Computed volume per atom and density, crystals of space group R-3m that contain tellurium

I ran PET-OMAD-S calculations in UPET for 21 crystals of space group R-3m that contain tellurium and collected their volume per atom and density in the table below. The mean atomic mass needs no calculation beyond the formula itself.

```
crystal    volume per atom (Å³)  density (g/cm³)  mean atomic mass (u)
Cd2TeSe                   24.61              7.3                107.85
Zn2TeSe                   20.45              6.8                 84.33
LuTlTe2                   31.76              8.3                158.64
ZnPbTe2                   27.52              8.0                131.94
CoPtTe2                   21.58              9.8                127.30
TlSbTe2                   32.21              7.5                145.34
Pb2TeSe                   30.86              8.4                155.24
Bi3Sb2Te5                 31.07              8.1                150.85
CdSnTe2                   28.76              7.0                121.58
AgInTe2                   26.11              7.6                119.47
Cd2TeS                    23.24              6.9                 96.12
In2TeC                    19.90              7.7                 92.31
Ga2Te3                    25.71              6.7                104.45
GaCuTe2                   21.80              7.4                 97.12
HgPbTe2                   30.00              9.2                165.75
NaSbTe2                   31.11              5.3                 99.99
In4Te3                    29.17              6.8                120.30
Cd4TeS3                   21.39              6.5                 84.18
CdPbTe2                   29.95              8.0                143.70
Sn2TeSe                   28.58              6.4                111.00
Pb2TeS                    29.43              8.1                143.51
```

I get the largest volume per atom for TlSbTe2, at 32.21 Å³, and the smallest volume per atom for In2TeC, at 19.90 Å³. On the whole, the mean atomic mass is higher where the volume per atom is larger. An exception is NaSbTe2: its volume per atom is larger than that of ZnPbTe2 (31.11 Å³ against 27.52 Å³), yet its mean atomic mass is lower (99.99 u against 131.94 u).